# Overview of the calculated mean nearest-neighbour distance and formation energy of crystals of space group Cm that contain lead

Calculations with PBE in VASP were carried out for 11 crystals of space group Cm that contain lead. The resulting mean nearest-neighbour distance and formation energy are summarized in the table.

| crystal | mean nearest-neighbour distance (Å) | formation energy (eV/atom) |
|---|---|---|
| MgZnCdPbTe4 | 2.791 | −0.4691 |
| Ce2CdPt2Pb | 2.842 | −0.6977 |
| ZnCdSn2PbSe5 | 2.750 | −0.4486 |
| Pb4TeS3 | 2.913 | −0.4754 |
| SiGe3Pb2 | 2.543 | 0.2136 |
| Si5Ge6Pb | 2.439 | 0.1038 |
| Zn3PbTe2SeS | 2.536 | −0.4563 |
| Si2Ge4SnPb | 2.499 | 0.1287 |
| SnPb4Te2Se3 | 3.109 | −0.4686 |
| Pt2Pb3SeS4 | 2.676 | −0.2703 |
| Cd3Pb2TeSe4 | 2.747 | −0.4736 |

Crystals with a larger mean nearest-neighbour distance tend to have a lower formation energy. An exception to this tendency is provided by SiGe3Pb2 and Si5Ge6Pb: SiGe3Pb2 has the larger mean nearest-neighbour distance of the two (2.543 Å against 2.439 Å), yet its formation energy (0.2136 eV/atom) is higher than that of Si5Ge6Pb (0.1038 eV/atom). Nearly matching mean nearest-neighbour distances (2.543 Å and 2.536 Å) are found for SiGe3Pb2 and Zn3PbTe2SeS, yet their formation energies of 0.2136 eV/atom and −0.4563 eV/atom are clearly distinct.